### Crystals that contain arsenic: calculated Debye temperature and minimum optical phonon frequency

We compute the Debye temperature and minimum optical phonon frequency of 10 crystals that contain arsenic with GFN1-xTB, using tblite, and collect the results in the table below.

```
crystal     structure  elastic Debye temperature (K)  min. optical phonon at Γ (cm⁻¹)
Al5AsP4         I-4m2                         446.55                            70.66
Al5AsP3N         Imm2                         441.68                            62.26
Al4As3P            Cm                         351.72                            48.21
Al5As4P           R3m                         343.21                            39.22
AlGa6As5P2         Cm                         299.85                            54.00
AlGa4As5          I-4                         279.36                            72.93
Ga5SbAs4         Imm2                         265.12                            35.00
Ga2InAs3         Imm2                         244.54                            37.70
In2AsP          I-42d                         217.51                            32.18
In3As2P        P6_3mc                         196.11                            18.49
```

Of all entries, Al5AsP4 shows the highest Debye temperature, at 446.55 K, while In3As2P shows the lowest Debye temperature, at 196.11 K. A higher Debye temperature mostly goes with a higher minimum optical phonon frequency in this set. The trend does not hold for Al4As3P and AlGa4As5. Although the Debye temperature of Al4As3P is higher (351.72 K against 279.36 K), its minimum optical phonon frequency is lower (48.21 cm⁻¹ against 72.93 cm⁻¹). Averaged over the 6 crystals that contain aluminium, the Debye temperature is 360.39 K. The other crystals give a mean of 230.82 K.